The following table gives minimum optical phonon frequency and lattice parameter c for each of 14 crystals of the WC type, as calculated at the r2SCAN level in GPAW.

```
crystal,min. optical phonon at Γ (cm⁻¹),c (Å)
ZrHf,93.1,5.1003
RuMo,131.1,4.4322
HfTe,175.9,3.8441
LiPd,198.0,4.1397
MnFe,207.3,3.9055
HfSe,210.1,3.6094
MnCo,220.1,3.9210
WGe,223.1,3.5556
HfS,302.1,3.4382
NbP,312.6,3.3242
WP,392.9,3.1968
MoP,394.2,3.1840
MoC,500.9,2.8151
WC,565.0,2.8330
```

There is a general tendency for the minimum optical phonon frequency to be lower in crystals whose lattice parameter c is larger. Against this trend, MnCo has a larger lattice parameter c than HfTe (3.9210 Å versus 3.8441 Å), and still the minimum optical phonon frequency of MnCo is higher: 220.1 cm⁻¹ against 175.9 cm⁻¹. If the table is split into the 3 crystals that contain tungsten and the remainder, the mean minimum optical phonon frequency is 393.7 cm⁻¹ in the first group and 249.6 cm⁻¹ in the second. The series HfS 302.1 cm⁻¹, HfSe 210.1 cm⁻¹, HfTe 175.9 cm⁻¹ replaces one element by the next one down the same group, and the minimum optical phonon frequency decreases with every step.